Listed below are the Debye temperature and estimated Vickers hardness of 7 crystals of space group I-4 that contain phosphorus. All values were obtained from calculations with PBEsol in VASP.

```
crystal    elastic Debye temperature (K)  estimated Vickers hardness (GPa)
Al5AsP4                            492.8                              6.71
Ga5AsP4                            410.1                              7.73
Ga4InP5                            398.5                              7.24
Al4Sb2AsP                          343.0                              5.24
Al4InSb4P                          283.4                              4.46
In5AsP4                            281.7                              4.71
Ga4InSb4P                          262.1                              4.75
```

Crystals with a higher estimated Vickers hardness mostly have a higher Debye temperature as well. This does not hold for Ga4InSb4P and Al4InSb4P. The estimated Vickers hardness of Ga4InSb4P is higher (4.75 GPa against 4.46 GPa), but its Debye temperature is lower (262.1 K against 283.4 K). In this set, the estimated Vickers hardness is highest for Ga5AsP4 and lowest for Al4InSb4P, with values of 7.73 GPa and 4.46 GPa. Averaged over the 3 crystals that contain antimony, the estimated Vickers hardness is 4.82 GPa, and averaged over the others, 6.60 GPa. Along Al5AsP4 6.71 GPa, Ga5AsP4 7.73 GPa, In5AsP4 4.71 GPa, where only one element moves down its group, the estimated Vickers hardness does not follow a single direction.